Crystals that contain indium: density and volume per atom

The table gives calculated density and volume per atom for 7 crystals that contain indium. The calculations were done in UPET 0.3.1 at the PET-OMAD-S level. We did not need any calculation for the mean atomic mass, because it comes straight from the formula.

```
crystal     structure  density (g/cm³)  volume per atom (Å³)  mean atomic mass (u)
In2Ag3Au        P-6m2            11.18                18.578                 125.0
GaIn3As4          R3m             5.51                26.905                  89.2
GaInSbP          Pmm2             5.23                26.774                  84.3
AlGaInAs3      C222_1             4.92                24.539                  72.7
Ti3In        P6_3/mmc             6.14                17.463                  64.6
Y2Al3In3N8       Cmm2             5.34                13.903                  44.7
YGa2InO6        P-3m1             6.11                11.936                  43.9
```

Looking at the volume per atom, the two ends are GaIn3As4 (26.905 Å³) and YGa2InO6 (11.936 Å³). When we compare the volume per atom with the mean atomic mass, we see that a larger volume per atom usually comes with a higher mean atomic mass.

GaInSbP and In2Ag3Au depart from this pattern. The volume per atom is larger for GaInSbP (26.774 Å³) than for In2Ag3Au (18.578 Å³), yet the mean atomic mass of GaInSbP, at 84.3 u, is lower than the 125.0 u found for In2Ag3Au. The 4 crystals that contain gallium have a mean volume per atom of 22.538 Å³, compared with 16.648 Å³ for the others.